Calculated volume per atom, product of resistivity and mean free path and Drude plasma energy of crystals that contain copper

For 13 crystals that contain copper, the volume per atom, product of resistivity and mean free path and Drude plasma energy were calculated with PBEsol, using the unnamed plane-wave code. The results are gathered in the table below.

\begin{tabular}{lrrrr}
\hline
crystal & structure & volume per atom (Å³) & resistivity × mean free path (×10⁻¹⁶ Ω m²) & Drude plasma energy (eV) \\
\hline
NbCo2Cu & P4/mmm & 12.21 & 19.6 & 2.634 \\
AlCuPd2 & P4/mmm & 13.40 & 18.3 & 4.686 \\
La2CdCu & P4/mmm & 25.72 & 12.2 & 4.234 \\
Cu2AgIr & P3m1 & 13.52 & 7.7 & 6.813 \\
Cu2Pt & CdI2 type & 12.82 & 8.1 & 7.242 \\
Cu2PtW & P4/mmm & 13.55 & 6.8 & 5.155 \\
Cu3AgPt2 & P3m1 & 13.61 & 8.6 & 6.947 \\
AlCuRu2 & Heusler & 12.85 & 5.3 & 6.644 \\
Cu2AgAu & I4/mmm & 14.11 & 8.2 & 8.293 \\
In2CuAg & P-3m1 & 20.13 & 8.1 & 8.381 \\
Al4CuRu & I422 & 15.06 & 9.7 & 5.774 \\
TiCu2Mo & Pmmm & 13.40 & 6.1 & 6.201 \\
AlCu & CsCl type & 12.91 & 9.1 & 7.539 \\
\hline
\end{tabular}

The volume per atom of La2CdCu, 25.72 Å³, is the largest in the table, while that of NbCo2Cu, 12.21 Å³, is the smallest. The Drude plasma energy and the volume per atom seem to vary independently of each other in this table. Although Cu2AgAu and In2CuAg differ little in Drude plasma energy (8.293 eV against 8.381 eV), their volumes per atom are clearly apart: 14.11 Å³ against 20.13 Å³.